Included here are 10 crystals of space group Amm2 that contain oxygen, each with its maximum zone-centre phonon frequency without LO shift, minimum optical phonon frequency, minimum direct gap and effective electron mass. The calculations were carried out in the unnamed code at the PBEsol level.

| crystal | max. phonon at Γ, no LO shift (cm⁻¹) | min. optical phonon at Γ (cm⁻¹) | minimum direct gap (eV) | electron mass (mₑ) |
|---|---|---|---|---|
| BaSn2PbO6 | 690 | -35 | 1.8 | 0.23 |
| Ba2ZrTiO6 | 709 | 87 | 3.1 | 0.67 |
| SrTi2PbO6 | 720 | 30 | 2.5 | 0.71 |
| BaCaSn2O6 | 763 | -90 | 1.9 | 0.20 |
| Sr2ZrSnO6 | 775 | 25 | 3.0 | 0.32 |
| MgTiGeO5 | 793 | 114 | 2.9 | 1.03 |
| In4SiSnO10 | 798 | -264 | 1.5 | 0.22 |
| Ga4SiSnO10 | 847 | 86 | 2.6 | 0.29 |
| Al4SiSnO10 | 909 | 144 | 3.7 | 0.53 |
| Ta3NbO10 | 1004 | 52 | 2.8 | 0.86 |

Al4SiSnO10 has the largest minimum direct gap of all entries, at 3.7 eV. At the other end is In4SiSnO10, with 1.5 eV. In most cases, the entries with a larger minimum direct gap are also those with a higher minimum optical phonon frequency.

One counter-example is Sr2ZrSnO6, whose minimum direct gap of 3.0 eV is larger than the 2.6 eV of Ga4SiSnO10. Even so, its minimum optical phonon frequency is lower, at 25 cm⁻¹ compared with 86 cm⁻¹. Moving down the group in the series Al4SiSnO10 3.7 eV, Ga4SiSnO10 2.6 eV, In4SiSnO10 1.5 eV, the minimum direct gap goes down with each step.

Phonon frequencies are listed as real numbers, with imaginary frequencies recorded as negative values. Any negative value therefore marks a structure that is not stable in this form.